Table of volume per atom, formation energy, effective electron mass and density for crystals that contain silicon

The values below were calculated, not measured. They cover volume per atom, formation energy, effective electron mass and density for 15 crystals that contain silicon and were obtained with AM05 in SIESTA.

```
crystal          structure  volume per atom (Å³)  formation energy (eV/atom)  electron mass (mₑ)  density (g/cm³)
Zn4SiS6                 Cc                  19.5                      −0.661                 0.2            3.726
SnSiO4              C222_1                  15.4                      −2.053                 0.6            3.791
Hf3SiGe2N8              Pm                  14.2                      −1.014                 0.4            6.871
SiO2                rutile                   7.9                      −2.755                 0.5            4.208
ZrHfSiGeO8             I-4                  10.1                      −2.853                 1.4            6.849
Cd2SiSnO6               R3                  11.6                      −1.599                 0.2            6.721
Cu4SiGeS6               P1                  17.8                      −0.408                 0.2            4.265
ZnSiN2                P3m1                  10.5                      −0.729                 0.2            4.819
Mg2TiSiO6               Cm                  11.0                      −2.824                 1.7            3.334
Mg2Zn2SiSnO8          Imm2                  10.7                      −2.146                 0.3            5.042
VCoSi         half-Heusler                  12.9                      −0.602                 0.3            5.926
Ag4SiGeS6               P1                  21.3                      −0.318                 0.2            4.704
Si4GeSn             C222_1                  22.9                       0.081                 0.3            3.666
CdSiO3                 R32                  10.3                      −1.819                 0.3            6.063
Li4SiGeS6               P1                  20.1                      −1.034                 1.4            2.212
```

At the top of the range in volume per atom stood Si4GeSn with 22.9 Å³, and at the bottom SiO2 with 7.9 Å³. Where the volume per atom was larger, the formation energy was mostly higher too. The comparison of SnSiO4 with ZnSiN2 ran the other way. With 15.4 Å³ against 10.5 Å³, SnSiO4 had the larger volume per atom, yet its formation energy of −2.053 eV/atom was lower than the −0.729 eV/atom of ZnSiN2. With a volume per atom of 10.5 Å³, ZnSiN2 was close to Mg2Zn2SiSnO8 at 10.7 Å³. In formation energy, however, the two stood apart, at −0.729 eV/atom and −2.146 eV/atom. A mean volume per atom of 19.7 Å³ was found for the 4 crystals that contain sulfur, and of 12.5 Å³ for the others.